# Computed formation energy and refractive index of selected crystals of two elements

In the table, calculated values of the formation energy and refractive index are given for 10 crystals of two elements. The calculations were performed with Quantum ESPRESSO 7.5 at the PBE+D3(BJ) level.

| crystal | structure | formation energy (eV/atom) | long-wavelength refractive index |
|---|---|---|---|
| AlAs | zinc blende | -0.42 | 3.1 |
| SnS2 | CdI2 type | -0.53 | 2.9 |
| SbI3 | P-31m | -0.67 | 2.8 |
| GaS | P6_3/mmc | -0.73 | 2.6 |
| MgS | rock salt | -1.62 | 2.3 |
| CdI2 | R-3m | -0.88 | 2.3 |
| NaI | Cmmm | -1.40 | 1.9 |
| CdCl2 | P-4m2 | -1.14 | 1.8 |
| NaI | P6_3/mmc | -1.45 | 1.7 |
| NaF | rock salt | -2.79 | 1.4 |

The formation energy and the refractive index are found to rise together in most cases. Not every pair fits. For CdCl2 the formation energy is -1.14 eV/atom and the refractive index is 1.8. For MgS they are -1.62 eV/atom and 2.3. The refractive index of CdCl2 is lower, although its formation energy is higher. The mean refractive index is 1.7 for the 3 crystals that contain sodium and 2.5 for those that do not. Among the crystals listed, the refractive index is highest for AlAs, at 3.1, and lowest for NaF, at 1.4.